## Computed surface energy and minimum direct gap across films that contain selenium

For this screening we calculated the surface energy and minimum direct gap of 15 films that contain selenium using PBEsol as implemented in SIESTA, and the results are collected in the table.

```
crystal,crystal structure,film,surface energy (J/m²),minimum direct gap (eV)
TaSeN(010),P2_1/c,5.7 Å,0.96,0.49
Mg3Se2S(010),Cmc2_1,7.2 Å,0.53,2.95
Pb5Te2Se3(110),C2/m,8.3 Å,0.47,0.99
GaCuSe2(110),I-42d,7.9 Å,0.46,1.21
Zn3Te2Se(100),Imm2,6.3 Å,0.44,2.17
ZnCdSe2(11-20),R3m,6.2 Å,0.43,1.90
Ga2Se3(010),Cc,17.5 Å,0.43,1.30
MgCdSe2(11-20),P3m1,4.3 Å,0.39,2.77
SnPbSeS(11-20),R3m,8.4 Å,0.38,1.03
Cd2SeS(11-20),P3m1,8.4 Å,0.38,1.92
CdSnTeSe(11-20),R3m,6.4 Å,0.35,1.56
SnPb4Se5(11-20),R-3m,4.3 Å,0.33,1.43
Cd2TeSe(100),P4/nmm,8.3 Å,0.31,0.98
GaInTl2Se4(110),P2/m,17.0 Å,0.28,0.28
Hg5Te3Se2(11-20),R3m,4.5 Å,0.21,1.60
```

Across this set, knowing the surface energy of a crystal says little about its minimum direct gap. For the 3 entries that contain gallium, the mean minimum direct gap comes to 0.93 eV, while the remaining crystals average 1.65 eV.